My calculations with PBE in CP2K gave the volume per atom, formation energy and density of the 11 crystals of three elements shown in the table. The mean atomic mass in the table is not a result of my calculations. It follows directly from the formula of each crystal.

```
crystal            volume per atom (Å³)  formation energy (eV/atom)  density (g/cm³)  mean atomic mass (u)
W3Mo2Si10 (C2/m)                   13.6                       −0.38            8.329                 68.28
VBC2 (P6_3mc)                       9.0                        0.38            3.950                 21.44
ZnAlGe (P4mm)                      18.3                        0.18            5.002                 55.00
Ti2In3Au3 (Amm2)                   19.3                       −0.18           11.105                128.89
CdPtPb (P-42m)                     24.4                       −0.16           11.662                171.56
LiCd2Ru (Heusler)                  17.3                        0.09            8.007                 83.21
Ti2PBr (P-6m2)                     17.2                       −0.86            4.993                 51.65
Ta5AlC6 (Pmmm)                     10.9                       −0.58           12.760                 83.65
ZrTiS4 (P2_12_12)                  21.1                       −1.34            3.500                 44.56
MgCd5O6 (C2)                       16.3                       −1.19            5.792                 56.86
WSiGe (Amm2)                       14.6                       −0.03           10.767                 94.85
```

The formation energy ranges from −1.34 eV/atom for ZrTiS4 to 0.38 eV/atom for VBC2. As far as this table shows, the formation energy does not follow the volume per atom in any obvious way. The 3 crystals that contain titanium have a mean formation energy of −0.79 eV/atom, while the others have a mean of −0.21 eV/atom. Compared with measured values, volumes from PBE are usually slightly too large, and the densities slightly too low as a result.